# Point defects in crystals that contain gallium: change in volume per atom and distance to the site's neighbours

The table lists the change in volume per atom and distance to the site's neighbours of 13 point defects in crystals that contain gallium, calculated with MS2 in GPAW 26.7.0.

| crystal | crystal structure | defect | change in volume (%) | mean distance to neighbours (Å) |
|---|---|---|---|---|
| Ga2InCuO4 | P-6m2 | 25% As | 18.9 | 2.755 |
| GaSb | zinc blende | 25% Sn | 7.5 | 2.845 |
| GaN | wurtzite | P-doped, cell of 36 atoms | 3.4 | 2.241 |
| AlGa5Sb3P3 | P3m1 | 20% Ge | 0.9 | 2.496 |
| GaIn2P3 | I-4m2 | S-doped, cell of 30 atoms | 0.9 | 2.615 |
| Ga3Sb2As | Imm2 | Ge-doped, cell of 30 atoms | 0.7 | 2.621 |
| Ga3AsP2 | P3m1 | Si-doped, cell of 24 atoms | 0.7 | 2.401 |
| GaInP2 | Cm | 16.7% Hf | 0.3 | 2.507 |
| Al3Ga3InP7 | Cm | 16.7% Ge | -0.1 | 2.382 |
| Zr2Ga | I4/mcm | Zn-doped, cell of 24 atoms | -0.2 | 2.833 |
| Ga3InAs4 | P-43m | 25% Si | -0.7 | 2.467 |
| Al2GaAs3 | Immm | 25% Si | -0.8 | 2.554 |
| Hf5Ga3 | P6_3/mcm | 10% Nb | -1.4 | 3.189 |

Sorted by change in volume per atom, the crystals show no systematic order in distance to the site's neighbours.